### Longitudinal speed of sound, mean nearest-neighbour distance and Debye temperature across a set of crystals of the Cu3Au type

We calculated the longitudinal speed of sound, mean nearest-neighbour distance and Debye temperature of 8 crystals of the Cu3Au type with rev-vdW-DF2, running the calculations in VASP 6.6.1. The table gathers the results.

| crystal | longitudinal speed of sound (km/s) | mean nearest-neighbour distance (Å) | elastic Debye temperature (K) |
|---|---|---|---|
| Pd3Pt | 4.4 | 2.768 | 258.1 |
| TiZn3 | 4.9 | 2.755 | 347.0 |
| Zn3Mo | 5.4 | 2.717 | 413.3 |
| MgGa3 | 3.5 | 2.965 | 189.3 |
| LiGa3 | 3.6 | 2.864 | 240.8 |
| MnPt3 | 4.5 | 2.760 | 313.6 |
| PtRu3 | 6.2 | 2.702 | 498.8 |
| Cu3Pt | 4.5 | 2.620 | 306.1 |

Start by finding the ends of the range. MgGa3 has the largest mean nearest-neighbour distance in the table, 2.965 Å, and Cu3Pt has the smallest mean nearest-neighbour distance, 2.620 Å. As a rough rule, crystals with a larger mean nearest-neighbour distance tend to have a lower longitudinal speed of sound. Zn3Mo and Cu3Pt run against this tendency. Zn3Mo has the larger mean nearest-neighbour distance of the two (2.717 Å and 2.620 Å), while its longitudinal speed of sound is higher (5.4 km/s and 4.5 km/s).